Densities of states near the Fermi level calculated for crystals of three elements

The following table reports calculated densities of states near the Fermi level for 16 crystals of three elements, obtained with r2SCAN in VASP. Prior to these calculations, the crystal structures were relaxed with rVV10. The column for the mean atomic mass contains values derived from the chemical formulae, not from the calculations.

```
crystal   structure  mean atomic mass (u)  DOS within 0.2 eV of the Fermi level (states/eV per atom)
TiTeS         P-6m2                  69.2                                                      0.617
OsBrN         P-6m2                  94.7                                                      0.808
B2SbN         P-3m1                  39.3                                                      0.208
ReAsBr        P-6m2                 113.7                                                      0.870
NbTeS         P-6m2                  84.2                                                      1.143
ReSbBr        P-6m2                 129.3                                                      0.717
B2AsN         P-3m1                  27.6                                                      0.093
AlInAs2       P-3m1                  72.9                                                      0.443
TaTeS         P-6m2                 113.5                                                      1.069
NbVS4         P-6m2                  45.3                                                      0.459
ReBrN         P-6m2                  93.4                                                      0.645
V2Ge2Te5      P-3m1                  98.3                                                      0.655
B2PN          P-3m1                  16.7                                                      0.092
WBrN          P-6m2                  92.6                                                      0.805
RePBr         P-6m2                  99.0                                                      0.817
GeSb2Se4       R-3m                  90.3                                                      0.221
```

The highest density of states near the Fermi level in the table belongs to NbTeS (1.143 states/eV per atom) and the lowest density of states near the Fermi level to B2PN (0.092 states/eV per atom). In general, the mean atomic mass increases with the density of states near the Fermi level, so that a higher density of states near the Fermi level mostly goes along with a higher mean atomic mass.

This trend is not without exceptions. NbTeS has a higher density of states near the Fermi level than ReSbBr (1.143 states/eV per atom against 0.717 states/eV per atom), yet its mean atomic mass is lower (84.2 u against 129.3 u). A mean density of states near the Fermi level of 0.131 states/eV per atom is found for the 3 crystals that contain boron, and one of 0.713 states/eV per atom for all others. The density of states near the Fermi level shows no monotonic trend along RePBr 0.817 states/eV per atom, ReAsBr 0.870 states/eV per atom, ReSbBr 0.717 states/eV per atom, although only one element changes, descending through its group.